**Calculated Fermi velocity, density of states near the Fermi level and formation energy of crystals of two elements**

For 12 crystals of two elements we tabulate the Fermi velocity, density of states near the Fermi level and formation energy. These are computed results, obtained with LDA using GPAW.

\begin{tabular}{lrrrr}
\hline
crystal & structure & mean Fermi velocity (×10⁵ m/s) & DOS within 0.2 eV of the Fermi level (states/eV per atom) & formation energy (eV/atom) \\
\hline
CuMo & WC type & 5.8 & 0.71 & 0.3399 \\
TiMo & Cmme & 3.0 & 1.38 & -0.0347 \\
V3Mo & P4/mmm & 3.9 & 1.39 & -0.0638 \\
AlAg & NiAs type & 9.5 & 0.28 & -0.0870 \\
PtGe & zinc blende & 9.6 & 0.42 & -0.1176 \\
IrMo & WC type & 5.9 & 0.75 & -0.2199 \\
TaAl & P4/mmm & 6.1 & 0.38 & -0.2234 \\
CoGe & NiAs type & 5.2 & 0.53 & -0.2782 \\
LaTl3 & Cu3Au type & 6.5 & 0.53 & -0.4460 \\
Al2Pt & I4/mmm & 9.7 & 0.23 & -0.7214 \\
MoN & WC type & 6.5 & 0.52 & -0.7510 \\
RhO2 & fluorite & 4.5 & 0.47 & -0.8419 \\
\hline
\end{tabular}

As a general trend, a crystal with a higher Fermi velocity tends to have a lower density of states near the Fermi level. Compare IrMo with RhO2. The Fermi velocity is 5.9 ×10⁵ m/s for IrMo and 4.5 ×10⁵ m/s for RhO2, so IrMo has the higher Fermi velocity, but its density of states near the Fermi level is higher: 0.75 states/eV per atom against 0.47 states/eV per atom. Of the crystals in the table, 5 contain molybdenum. Their density of states near the Fermi level averages 0.95 states/eV per atom, against 0.41 states/eV per atom for the others.